Calculated transverse speed of sound and mean nearest-neighbour distance of crystals that contain iron

The following table holds calculated transverse speed of sound and mean nearest-neighbour distance for 10 crystals that contain iron. The calculations used EAM and were run in LAMMPS.

```
crystal     structure  transverse speed of sound (km/s)  mean nearest-neighbour distance (Å)
TaFe        CsCl type                             1.855                                2.620
FePd3Pt4        P-4m2                             2.045                                2.706
FePd5              Cm                             2.149                                2.682
Fe4Co2NiPd       Pmma                             2.212                                2.522
FeCo2Pd          Pmmm                             2.281                                2.522
Fe2CoNi          Pmmm                             2.349                                2.509
Fe2Co2NiPt       Amm2                             2.401                                2.442
FeNi4Pd         P-3m1                             2.512                                2.510
Fe2CoPt          Cmcm                             2.518                                2.443
Fe5Ni            Cmmm                             2.960                                2.443
```

In most cases, where the transverse speed of sound is higher, the mean nearest-neighbour distance is smaller. Fe2CoPt and Fe2Co2NiPt go against this tendency: Fe2CoPt has the higher transverse speed of sound of the two (2.518 km/s against 2.401 km/s), yet its mean nearest-neighbour distance, 2.443 Å, is larger than that of Fe2Co2NiPt, 2.442 Å. A mean transverse speed of sound of 2.487 km/s is found for the 5 crystals that contain nickel, compared with 2.170 km/s for the rest.